We report the band gap and energy above the bulk of 9 sheets that contain sulfur, calculated at the LDA level with SIESTA.

| crystal | form | band gap (eV) | energy above the bulk (J/m²) |
|---|---|---|---|
| NbS2 | 3 layers | 0.000 | 0.345 |
| ZrS2 | 2 layers | 0.807 | 0.306 |
| Nb2CS2 | 3 layers | 0.000 | 0.320 |
| SiS2 | 3 layers | 1.235 | 0.241 |
| ZrSn3S8 | single layer | 0.511 | 0.290 |
| HfPtSe3S | 2 layers | 0.358 | 0.347 |
| MnReS4 | single layer | 1.030 | 0.310 |
| VSeS | 2 layers | 0.000 | 0.398 |
| Sn2TeSeS2 | single layer | 0.000 | 0.310 |

The data show a tendency for energy above the bulk to be lower where band gap is larger. Compared with Sn2TeSeS2, HfPtSe3S has a larger band gap (0.358 eV versus 0.000 eV) and yet a higher energy above the bulk (0.347 J/m² versus 0.310 J/m²).